The table that follows reports the net spin moment per atom and work function of 8 films with (001) faces, each calculated with PBE in VASP. The crystal structures used here had been relaxed beforehand with a different method, PBEsol.

| crystal | crystal structure | film | net moment per atom (μB) | work function (eV) |
|---|---|---|---|---|
| FeOsMoB4(001) | – | 12 Å, Os at the surface | 0.1 | 5.186 |
| FeCo2Pt(001) | – | 9 Å, Fe at the surface | 1.7 | 4.752 |
| MnAu2(001) | I4/mmm | 4.3 Å | 1.5 | 4.731 |
| Ni(001) | fcc | 5.2 Å | 0.7 | 4.894 |
| VO2(001) | P4_2/mnm | 5.6 Å | 0.3 | 4.798 |
| CoCu2(001) | I4/mmm | 22.0 Å | 0.5 | 4.582 |
| Fe(001) | bcc | 12.9 Å | 2.4 | 3.937 |
| Co(001) | fcc | 6.9 Å | 1.7 | 4.583 |

The largest work function in the table belongs to FeOsMoB4(001) (5.186 eV), and the smallest belongs to Fe(001) (3.937 eV). The net spin moment per atom and the work function largely run against each other, so a larger net spin moment per atom mostly comes with a smaller work function. The trend does not hold for FeCo2Pt(001) and CoCu2(001). Although the net spin moment per atom of FeCo2Pt(001), 1.7 μB, is larger than that of CoCu2(001), 0.5 μB, its work function is larger, at 4.752 eV against 4.582 eV.